# C-axis thermal expansion coefficient at 300 K and longitudinal speed of sound across crystals that contain phosphorus

Here are the c-axis thermal expansion coefficient at 300 K and longitudinal speed of sound of 8 crystals that contain phosphorus, as obtained from PBEsol calculations with Quantum ESPRESSO 7.5.

```
crystal	c-axis thermal expansion coefficient at 300 K (×10⁻⁶/K)	longitudinal speed of sound (km/s)
Ca2PI (R-3m)	23.31	4.4
Y2AsPO8 (I-4m2)	5.27	6.9
LiBeP (P4/nmm)	18.09	7.8
NaZnP (P4/nmm)	21.64	4.9
ScPO4 (I4_1/amd)	5.24	8.7
YScP2O8 (I-4m2)	5.97	7.9
InBPN (P3m1)	2.73	6.8
B2PN (P-4m2)	2.11	12.7
```

There is a tendency for the longitudinal speed of sound to be lower where the c-axis thermal expansion coefficient at 300 K is larger. The trend breaks for YScP2O8 and InBPN. Although YScP2O8 has the larger c-axis thermal expansion coefficient at 300 K of the two (5.97 ×10⁻⁶/K and 2.73 ×10⁻⁶/K), its longitudinal speed of sound is higher, at 7.9 km/s against 6.8 km/s. The 3 crystals that contain oxygen have a mean c-axis thermal expansion coefficient at 300 K of 5.49 ×10⁻⁶/K, against 13.58 ×10⁻⁶/K for the rest.